# Densities in crystals of space group P6_3/mmc that contain phosphorus, calculated values

PBE calculations in the unnamed code supply the densities for the 9 crystals of space group P6_3/mmc that contain phosphorus of this table. The mean atomic mass is not a calculated result but follows from the formula.

| crystal | density (g/cm³) | mean atomic mass (u) |
|---|---|---|
| NbMnP2 | 6.2 | 52.45 |
| RbNaP3 | 2.5 | 40.28 |
| TaAu3P | 14.4 | 160.57 |
| ZnMoP | 7.5 | 64.10 |
| AsP2 | 3.6 | 45.62 |
| As3P | 5.8 | 63.93 |
| P | 3.5 | 30.97 |
| PN | 2.2 | 22.49 |
| Ca3P | 2.2 | 37.80 |

As a rule, the density is higher where the mean atomic mass is higher, with some exceptions. RbNaP3 has a higher mean atomic mass than P (40.28 u against 30.97 u). Its density, at 2.5 g/cm³, is nevertheless lower than the 3.5 g/cm³ of P. RbNaP3 is less dense than P although its atoms are heavier. The reason is the larger volume per atom, 26.3 Å³ against 14.7 Å³, since density is the mean atomic mass divided by the volume per atom.